Table of volume per atom, effective electron mass and band gap for crystals that contain germanium

PBE+U calculations in the unnamed code gave the volume per atom, effective electron mass and band gap listed here for 7 crystals that contain germanium. The mean atomic mass column is derived from the formula, not computed.

| crystal | volume per atom (Å³) | mean atomic mass (u) | electron mass (mₑ) | band gap (eV) |
|---|---|---|---|---|
| HfGeO4 (P-4m2) | 10.94 | 52.5 | 0.24 | 0.997 |
| HfGeO4 (Cmmm) | 11.33 | 52.5 | 0.32 | 1.500 |
| HfGeO4 (P-42_1m) | 11.30 | 52.5 | 0.39 | 2.279 |
| HfGeO4 (F-43m) | 25.84 | 52.5 | 0.74 | 4.456 |
| ZrGeO4 (Cmmm) | 11.46 | 38.0 | 0.36 | 1.322 |
| Zr2SiGeO8 (Cmm2) | 10.90 | 34.3 | 0.83 | 2.485 |
| SiGeO4 (F-43m) | 19.24 | 27.5 | 0.48 | 4.035 |

In most cases, a crystal with a larger band gap also has a larger effective electron mass. HfGeO4 (Cmmm) and ZrGeO4 are an exception. With 1.500 eV against 1.322 eV, HfGeO4 (Cmmm) has the larger band gap, yet its effective electron mass of 0.32 mₑ is smaller than the 0.36 mₑ of ZrGeO4. HfGeO4 (F-43m) has the largest band gap in the table, 4.456 eV, and HfGeO4 (P-4m2) the smallest band gap, 0.997 eV.